# Crystals that contain oxygen compared by band gaps

The table lists the band gaps of 13 crystals that contain oxygen, which we calculate with LDA in GPAW. All crystal structures are relaxed beforehand with PBEsol. Unlike the other columns, the mean atomic mass comes directly from the formula rather than from the calculations. Compared with measurement, band gaps from LDA are usually too small.

```
crystal	band gap (eV)	mean atomic mass (u)
ZrHfPb2O6 (I4mm)	2.11	78
Li2AlGaO4 (Pc)	4.09	22
HfSiGe2O8 (P3m1)	3.13	40
GaNO4 (I-4)	4.22	25
HfGeSn2O8 (Pmmm)	1.16	51
LiCNO (R3m)	4.53	12
Sc2AlGaO6 (P-6m2)	3.13	28
NbCuO3 (C2/m)	1.12	41
HfTa2O6 (I4/mmm)	0.00	71
WMoO4 (Cmmm)	0.00	57
ZrTiO4 (C2)	3.51	34
Mg3Zn2SnO6 (Cm)	1.09	35
TaNbAl2Pb4O12 (I4/mmm)	1.06	67
```

In most cases, the crystal with the larger band gap has the lower mean atomic mass. Compared with WMoO4, ZrHfPb2O6 has a larger band gap (2.11 eV against 0.00 eV) but a higher mean atomic mass (78 u against 57 u), contrary to the trend. HfGeSn2O8 and Mg3Zn2SnO6 form a further counterexample. Although HfGeSn2O8 has the larger band gap (1.16 eV versus 1.09 eV), it has a higher mean atomic mass, with 51 u against 35 u for Mg3Zn2SnO6. The 3 crystals that contain gallium have a mean band gap of 3.81 eV, and the others one of 1.77 eV.